The table below gives ionisation energy and mean nearest-neighbour distance for 14 films with (001) faces, calculated with PBEsol using GPAW.

\begin{tabular}{lrrrr}
\hline
crystal & crystal structure & film & ionisation energy (eV) & mean nearest-neighbour distance (Å) \\
\hline
RbCl(001) & rock salt & 9.8 Å & 6.049 & 3.25 \\
InI(001) & Cmcm & 7.0 Å & 5.246 & 3.21 \\
BaCl2(001) & – & 9 Å, Cl at the surface & 6.853 & 3.03 \\
CaSe(001) & rock salt & 14.7 Å & 4.780 & 2.91 \\
SrInP(001) & – & 9 Å, In at the surface & 4.707 & 2.69 \\
Ca3AsN(001) & Pnma & 13.3 Å & 2.040 & 2.46 \\
SrF2(001) & Pnma & 7.4 Å & 7.543 & 2.39 \\
Na3PS4(001) & I-43m & 10.4 Å & 5.746 & 2.35 \\
CsBSe3(001) & P2\_1/c & 11.8 Å & 4.632 & 2.34 \\
ZnP2(001) & P4\_32\_12 & 4.6 Å & 5.062 & 2.22 \\
HfSO(001) & P2\_13 & 11.3 Å & 5.083 & 2.17 \\
SnF2(001) & P4\_12\_12 & 10.2 Å & 5.454 & 2.09 \\
AlN(001) & rock salt & 4.0 Å & 5.022 & 2.03 \\
TiO2(001) & – & 7 Å, O at the surface & 6.275 & 1.93 \\
\hline
\end{tabular}

Of the crystals listed, RbCl(001) has the largest mean nearest-neighbour distance (3.25 Å) and TiO2(001) the smallest (1.93 Å). In this table the mean nearest-neighbour distance and the ionisation energy show no clear relation.